# Calculated lattice parameter a and band gap on the k-point mesh of crystals of space group Fm-3m that contain fluorine

Calculations with PBE+U in VASP 6.6.1 were carried out for 12 crystals of space group Fm-3m that contain fluorine. The table gives the resulting lattice parameter a and band gap on the k-point mesh. Zero stands for any gap under 0.1 eV.

```json
[
  {"crystal": "CsCr3F10", "a (Å)": 11.01, "gap on the k-point mesh (eV)": 0.49},
  {"crystal": "Rb2TlFeF6", "a (Å)": 9.23, "gap on the k-point mesh (eV)": 2.96},
  {"crystal": "RbCrTl2F6", "a (Å)": 9.20, "gap on the k-point mesh (eV)": 3.42},
  {"crystal": "K2TlFeF6", "a (Å)": 9.15, "gap on the k-point mesh (eV)": 2.82},
  {"crystal": "Rb2InFeF6", "a (Å)": 9.14, "gap on the k-point mesh (eV)": 1.94},
  {"crystal": "Cs2KNiF6", "a (Å)": 9.11, "gap on the k-point mesh (eV)": 2.61},
  {"crystal": "KCrTl2F6", "a (Å)": 9.00, "gap on the k-point mesh (eV)": 3.75},
  {"crystal": "Tl3NiF6", "a (Å)": 8.85, "gap on the k-point mesh (eV)": 0.00},
  {"crystal": "CrTl2AgF6", "a (Å)": 8.79, "gap on the k-point mesh (eV)": 2.46},
  {"crystal": "NaCrTl2F6", "a (Å)": 8.61, "gap on the k-point mesh (eV)": 3.57},
  {"crystal": "K2NaCrF6", "a (Å)": 8.44, "gap on the k-point mesh (eV)": 4.23},
  {"crystal": "Rb2LiNiF6", "a (Å)": 8.28, "gap on the k-point mesh (eV)": 2.33}
]
```

The largest lattice parameter a in the table belongs to CsCr3F10, at 11.01 Å. The smallest belongs to Rb2LiNiF6, at 8.28 Å. Comparing the lattice parameter a with the band gap on the k-point mesh across the table reveals no clear pattern.

For Tl3NiF6 and CrTl2AgF6 the lattice parameter a is 8.85 Å and 8.79 Å, nearly equal, whereas the band gap on the k-point mesh is clearly different, 0.00 eV and 2.46 eV. The lattice parameter a increases monotonically in the series NaCrTl2F6 8.61 Å, KCrTl2F6 9.00 Å, RbCrTl2F6 9.20 Å, in which one element descends through its group.